The values of minimum direct gaps below were calculated, not measured. They cover 8 crystals that contain oxygen and were obtained with WC in GPAW. Structure relaxation was done separately, with r2SCAN. No calculation was needed for the mean atomic mass. The formula gives it.

| crystal | structure | mean atomic mass (u) | minimum direct gap (eV) |
|---|---|---|---|
| GeSn3O8 | Pmmm | 46 | 0.84 |
| ZnSnO3 | R-3 | 46 | 1.58 |
| Mg2ScNbO6 | P4/mmm | 28 | 1.78 |
| AlGaIn2O6 | P-6m2 | 42 | 2.14 |
| LaAl2BiO6 | P-3m1 | 50 | 2.45 |
| NbAlSiGeO8 | I-4m2 | 29 | 3.70 |
| NaBO2 | P2_1/c | 16 | 4.54 |
| BeO | P4_2/mnm | 13 | 7.11 |

For the minimum direct gap, GeSn3O8 marks the low end of the table and BeO the high end. Crystals with a higher mean atomic mass mostly have a smaller minimum direct gap. LaAl2BiO6 and Mg2ScNbO6 go against the tendency. The mean atomic mass is higher for LaAl2BiO6, at 50 u against 28 u. Its minimum direct gap is still larger, at 2.45 eV against 1.78 eV.